UPET 0.3.1 was used with PET-OMat-S for all entries. The table holds volume per atom, maximum zone-centre phonon frequency without LO shift and formation energy. It covers 11 crystals of space group P6_3/mmc.

| crystal | volume per atom (Å³) | max. phonon at Γ, no LO shift (cm⁻¹) | formation energy (eV/atom) |
|---|---|---|---|
| NbMoN2 | 10.6 | 633 | -0.7918 |
| ScAl3C3 | 11.7 | 767 | -0.4063 |
| Nb2CrCo3 | 12.9 | 347 | -0.1532 |
| HfNb4C3 | 13.9 | 625 | -0.4546 |
| Ti2SnB | 16.2 | 591 | -0.5152 |
| Zr2MoC | 16.4 | 583 | -0.2308 |
| HfAg3 | 18.9 | 158 | 0.1276 |
| AlInS3 | 21.1 | 431 | -0.7259 |
| Li2MgPb | 22.7 | 345 | -0.2310 |
| Na2MgSn | 28.1 | 228 | -0.2114 |
| CsZrCl3 | 30.9 | 260 | -1.8705 |

Among these crystals, ScAl3C3 has the highest maximum zone-centre phonon frequency without LO shift. HfAg3 has the lowest one. The volume per atom tends to go against the maximum zone-centre phonon frequency without LO shift. Crystals whose maximum zone-centre phonon frequency without LO shift is higher mostly have a volume per atom that is smaller. Ti2SnB and Nb2CrCo3 break this trend. Ti2SnB has the higher maximum zone-centre phonon frequency without LO shift of the two, 591 cm⁻¹ against 347 cm⁻¹. Yet its volume per atom is larger: 16.2 Å³ against 12.9 Å³. Averages help here. The 3 crystals that contain carbon reach a mean maximum zone-centre phonon frequency without LO shift of 658 cm⁻¹. The rest give a mean of 374 cm⁻¹.